This table gives Fermi velocity and density of states near the Fermi level for 13 crystals of space group Pmmm. The values are not measured. They were calculated with PBE, using SIESTA. Before these calculations, the structures had been relaxed with PBEsol, which is a different method. The mean atomic mass follows from the chemical formula alone, so it is not a calculated result.

```
crystal   mean Fermi velocity (×10⁵ m/s)  mean atomic mass (u)  DOS within 0.2 eV of the Fermi level (states/eV per atom)
FeCo2Pt                            3.049                    92                                                       0.94
Fe2NiPt                            4.353                    91                                                       0.60
MnFeNiPt                           2.938                    91                                                       1.17
HfNbSi2                            5.369                    82                                                       0.54
CoNiRu2                            3.647                    80                                                       1.22
CdCu3                             10.880                    76                                                       0.29
TiPtSi2                            4.635                    75                                                       0.54
TiIrSi2                            4.380                    74                                                       0.53
Co3Pd                              2.947                    71                                                       1.01
Ti2GaRh                            2.879                    67                                                       1.00
NbVSi2                             4.956                    50                                                       0.64
Ti2AlGa                            3.313                    48                                                       0.80
ScCrH2                             3.311                    25                                                       0.39
```

Crystals with a higher Fermi velocity mostly have a lower density of states near the Fermi level. This is a tendency, not a strict rule. Compare NbVSi2 and ScCrH2. NbVSi2 has the higher Fermi velocity, 4.956 ×10⁵ m/s against 3.311 ×10⁵ m/s. Its density of states near the Fermi level, however, is higher: 0.64 states/eV per atom against 0.39 states/eV per atom. CoNiRu2 and FeCo2Pt break the tendency too. The Fermi velocity of CoNiRu2 is higher, at 3.647 ×10⁵ m/s compared with 3.049 ×10⁵ m/s for FeCo2Pt, but its density of states near the Fermi level is higher, at 1.22 states/eV per atom compared with 0.94 states/eV per atom.